Computed density of states near the Fermi level and maximum shift of a host atom of point defects in crystals that contain nitrogen

We report density of states near the Fermi level and maximum shift of a host atom of 16 point defects in crystals that contain nitrogen, all computed with PBEsol using VASP 6.6.1.

| crystal | crystal structure | defect | DOS within 0.4 eV of the Fermi level (states/eV per atom) | max. shift of a host atom (Å) |
|---|---|---|---|---|
| TaWN2 | P-6m2 | W vacancy, −1.2% biaxial strain in the (0001) plane, cell of 35 atoms | 0.22 | 0.12 |
| Zr3HfCN3 | R3m | N interstitial, cell of 33 atoms | 0.26 | 0.15 |
| ZrHfN2 | P-6m2 | Hf vacancy, −1.2% biaxial strain in the (0001) plane, cell of 35 atoms | 0.27 | 0.10 |
| Zr4HfN5 | I4/m | N interstitial, cell of 31 atoms | 0.27 | 0.27 |
| TaN | NiAs type | O interstitial, cell of 37 atoms | 0.29 | 0.80 |
| Zr2HfN3 | Cmcm | Zr-on-Hf antisite, cell of 24 atoms | 0.31 | 0.04 |
| Ti3CN2 | I4/mmm | N vacancy, cell of 29 atoms | 0.33 | 0.11 |
| ZrTiN2 | R-3m | Ti vacancy, cell of 31 atoms | 0.33 | 0.10 |
| ZrTaN2 | P-6m2 | Ta-on-Zr antisite, cell of 36 atoms | 0.34 | 0.05 |
| Ti4CN3 | Cmmm | C-on-N antisite (site 1 of 2), cell of 32 atoms | 0.34 | 0.02 |
| ZrNb2CN2 | I4/mmm | N-on-C antisite, cell of 30 atoms | 0.41 | 0.13 |
| Ti2N | I4_1/amd | O interstitial, cell of 31 atoms | 0.48 | 0.06 |
| WMoN2 | P3m1 | Mo vacancy, cell of 35 atoms | 0.54 | 0.25 |
| HfTiN | Cmmm | N vacancy (next to 2 Hf and 4 Ti), cell of 23 atoms | 0.58 | 0.09 |
| WN | wurtzite | W vacancy, cell of 35 atoms | 0.58 | 0.23 |
| Ni3N | P6_322 | N interstitial, cell of 25 atoms | 0.60 | 0.12 |

The O interstitial in TaN has the largest maximum shift of a host atom (0.80 Å), the C-on-N antisite in Ti4CN3 the smallest (0.02 Å). Here the maximum shift of a host atom does not follow the density of states near the Fermi level in any evident way. Crystals that contain tantalum (3 in total) average 0.32 Å in maximum shift of a host atom, the others 0.13 Å.